# Calculated mean nearest-neighbour distance, formation energy and density of states near the Fermi level for crystals that contain zirconium

For 14 crystals that contain zirconium, the table gives the mean nearest-neighbour distance, formation energy and density of states near the Fermi level as calculated with PBE using SIESTA.

| crystal | mean nearest-neighbour distance (Å) | formation energy (eV/atom) | DOS within 0.2 eV of the Fermi level (states/eV per atom) |
|---|---|---|---|
| LiZr2GaO6 (P4/mmm) | 2.23 | -2.2077 | 0.654 |
| ZrHf3N4 (R-3m) | 2.27 | -1.9256 | 0.291 |
| Zr3TiN4 (Cmmm) | 2.24 | -1.9199 | 0.402 |
| ZrTi3N4 (Cmmm) | 2.15 | -1.9195 | 0.442 |
| ZrRuPb2O6 (P4/mmm) | 2.18 | -1.8084 | 0.353 |
| Zr2HfNbN4 (Cmmm) | 2.26 | -1.7651 | 0.375 |
| Zr3O (P6_322) | 2.28 | -1.4561 | 0.714 |
| ZrNbCN (I4_1md) | 2.24 | -1.2238 | 0.330 |
| ZrTiSi4 (Amm2) | 2.55 | -0.6116 | 0.237 |
| ZrVSi2 (Pmc2_1) | 2.51 | -0.5663 | 0.667 |
| ZrSiGe (F222) | 2.72 | -0.5365 | 0.344 |
| ZrTi2TaSi4 (Pmmm) | 2.61 | -0.4541 | 0.596 |
| Zr3Hf4Sn (Pmm2) | 3.13 | -0.0806 | 0.933 |
| ZrNbMo2 (P2/m) | 2.78 | 0.0347 | 1.119 |

Zr3Hf4Sn has the largest mean nearest-neighbour distance in the table (3.13 Å). The smallest belongs to ZrTi3N4 (2.15 Å). The formation energy and the mean nearest-neighbour distance mostly rise together across the table. ZrRuPb2O6 runs against this: its formation energy is higher than that of ZrHf3N4 (-1.8084 eV/atom against -1.9256 eV/atom), yet its mean nearest-neighbour distance is smaller (2.18 Å against 2.27 Å).